For 10 crystals that contain cobalt, mean nearest-neighbour distance and density were calculated with PBE using VASP and are tabulated below. Unlike the other columns, the mean atomic mass is taken from the formula.

| crystal | mean nearest-neighbour distance (Å) | density (g/cm³) | mean atomic mass (u) |
|---|---|---|---|
| In2CoSn (P3m1) | 2.8120 | 7.6 | 102 |
| Zr4CoCu (I422) | 2.7229 | 7.2 | 81 |
| FeCo2Te4 (C2/m) | 2.5646 | 8.2 | 98 |
| TaAlCoRh (P4mm) | 2.5615 | 11.1 | 92 |
| MnAl2Co (P4/mmm) | 2.5086 | 5.7 | 42 |
| Al4CoNi (I422) | 2.4633 | 4.4 | 38 |
| AlGaFe4Co6 (I4/mmm) | 2.4553 | 8.0 | 56 |
| Co2NiSi3 (P-3m1) | 2.3996 | 6.6 | 43 |
| CoIrSi2 (P2_1) | 2.3734 | 10.4 | 77 |
| LiCoO2 (R-3m) | 1.9766 | 5.0 | 24 |

The density is highest for TaAlCoRh (11.1 g/cm³) and lowest for Al4CoNi (4.4 g/cm³). Density and mean atomic mass tend to rise together. Compared with In2CoSn, CoIrSi2 has the higher density (10.4 g/cm³ against 7.6 g/cm³), yet its mean atomic mass of 77 u is lower than the 102 u of In2CoSn. In2CoSn has heavier atoms yet is less dense than CoIrSi2, because they take up more room: 22.32 Å³ per atom against 12.32 Å³.